# Table of mean nearest-neighbour distance and minimum direct gap for crystals of space group P-6m2

Listed in this table are 14 crystals of space group P-6m2, together with their mean nearest-neighbour distance and minimum direct gap. All values were calculated with PBEsol using VASP. It should be borne in mind that such calculations do not establish whether all these crystals can be made. Some of them are purely hypothetical.

| crystal | mean nearest-neighbour distance (Å) | minimum direct gap (eV) |
|---|---|---|
| KSrCO3F | 1.83 | 4.161 |
| KSrSiO3F | 1.96 | 2.924 |
| Mg5ZnO6 | 2.01 | 2.831 |
| KSrGeO3F | 2.03 | 2.734 |
| LiO | 1.79 | 2.215 |
| ZnBeS2 | 2.17 | 2.052 |
| Sc5InN6 | 2.14 | 1.372 |
| Ca2SbBr | 3.02 | 1.334 |
| KHfPBr2 | 2.71 | 1.047 |
| LiScS2 | 2.50 | 0.985 |
| Si5Ge | 2.36 | 0.755 |
| K2Be2SbAs | 2.71 | 0.606 |
| Cs4PCl | 3.48 | 0.539 |
| KZnAs | 2.79 | 0.408 |

At the upper end of the range in minimum direct gap stands KSrCO3F, with 4.161 eV. At the lower end stands KZnAs, with 0.408 eV. The minimum direct gap generally decreases as the mean nearest-neighbour distance increases. Where the mean nearest-neighbour distance is larger, the minimum direct gap is for the most part smaller. Compare Ca2SbBr and Si5Ge: the mean nearest-neighbour distance is larger for Ca2SbBr (3.02 Å against 2.36 Å), whereas the minimum direct gap of Ca2SbBr is larger (1.334 eV against 0.755 eV). This does not follow the tendency. Averaged over the 3 crystals that contain fluorine, the minimum direct gap amounts to 3.273 eV. For the others, the average is 1.286 eV. The minimum direct gap decreases at every step of the series KSrCO3F 4.161 eV, KSrSiO3F 2.924 eV, KSrGeO3F 2.734 eV, in which a single element is replaced by the next one down its group.